For 6 crystals that contain germanium, we calculated the shear modulus, volume per atom and formation energy with PBEsol, using the unnamed code. The results are collected in the table below.

```
crystal               shear modulus (GPa)  volume per atom (Å³)  formation energy (eV/atom)
Ge7C (P3m1)                         49.10                20.047                      0.3399
Sc2FeGe2Sn4 (I4/mmm)                30.87                20.781                     -0.2338
Ru4SiGe3 (R3)                       92.42                13.790                     -0.4055
Hf2SiGeSe2 (P-4m2)                  82.32                17.936                     -1.0471
Ge3SnO8 (C2)                        17.09                15.361                     -1.5783
GeSnO4 (P2_1/c)                    118.12                 9.885                     -1.6028
```

The volume per atom and the formation energy largely go together in this set: a larger volume per atom usually comes with a higher formation energy. One exception is given by Sc2FeGe2Sn4 and Ge7C: the volume per atom is larger for Sc2FeGe2Sn4 (20.781 Å³) than for Ge7C (20.047 Å³), while the formation energy is lower for Sc2FeGe2Sn4 (-0.2338 eV/atom) than for Ge7C (0.3399 eV/atom). Ge7C has the highest formation energy in the table, at 0.3399 eV/atom, and GeSnO4 has the lowest formation energy, at -1.6028 eV/atom.